### Crystals of space group C2/m: band gaps

The workflow computed band gaps for 10 crystals of space group C2/m. It used r2SCAN+rVV10 as the method and VASP as the program. The results are collected in the following table. The calculations start from structures that had already been relaxed with PBE. The mean atomic mass is fixed by the composition. The calculations play no part in it.

<table>
<tr><th>crystal</th><th>mean atomic mass (u)</th><th>band gap (eV)</th></tr>
<tr><td>Pb5TeS4</td><td>129</td><td>0.8</td></tr>
<tr><td>TiTa4WC6</td><td>86</td><td>0.0</td></tr>
<tr><td>TiV2WSe8</td><td>80</td><td>0.0</td></tr>
<tr><td>Ni2Cu3</td><td>62</td><td>0.0</td></tr>
<tr><td>LiAg3Cl4</td><td>59</td><td>2.0</td></tr>
<tr><td>TiAl4</td><td>31</td><td>0.0</td></tr>
<tr><td>AlGaO3</td><td>29</td><td>3.6</td></tr>
<tr><td>Sr2MgB2O6</td><td>29</td><td>5.2</td></tr>
<tr><td>Si3SnO8</td><td>28</td><td>3.8</td></tr>
<tr><td>Si3GeO8</td><td>24</td><td>4.3</td></tr>
</table>

Of the crystals in the table, 4 contain oxygen. Their mean band gap is 4.2 eV. For the rest the mean is 0.5 eV. Sorting by mean atomic mass gives a rough picture of the band gap. Crystals with a higher mean atomic mass mostly have a smaller band gap. Pb5TeS4 and Ni2Cu3 are an example of an exception. Although the mean atomic mass of Pb5TeS4 is higher, at 129 u against 62 u, its band gap is larger, at 0.8 eV against 0.0 eV.